12 films that contain sulfur with their surface energy and work function, calculated with PBEsol in SIESTA.

| crystal | crystal structure | film | surface energy (J/m²) | work function (eV) |
|---|---|---|---|---|
| LuS(001) | rock salt | 5.3 Å | 0.718 | 2.675 |
| BaMoS3(10-10) | P6_3/mmc | 5.8 Å | 0.404 | 3.337 |
| Hf2S(10-10) | P6_3/mmc | 5.8 Å | 2.355 | 3.574 |
| CsCoCuS2(100) | I-4m2 | 7.7 Å | 0.508 | 3.610 |
| InS(010) | Pnnm | 16.0 Å | 0.712 | 4.245 |
| YTi2S4I(101) | P4/mmm | 12.4 Å | 0.334 | 4.638 |
| CoS2(001) | Pa-3 | 5.4 Å | 0.789 | 4.693 |
| CuAsS(001) | Pnma | 10.9 Å | 1.136 | 4.838 |
| Ni2SeS(11-20) | P-6m2 | 7.0 Å | 0.628 | 4.917 |
| NbPS(001) | Immm | 17.9 Å | 1.513 | 4.925 |
| PdS2(010) | Pbca | 8.4 Å | 0.679 | 4.974 |
| NiS2(110) | Pa-3 | 7.8 Å | 0.906 | 5.011 |

Here, knowing surface energy says little about work function. NiS2(110) has the largest work function (5.011 eV), and LuS(001) has the smallest work function (2.675 eV). Surface energy hardly separates LuS(001) and InS(010) (0.718 J/m², 0.712 J/m²), but work function does (2.675 eV, 4.245 eV).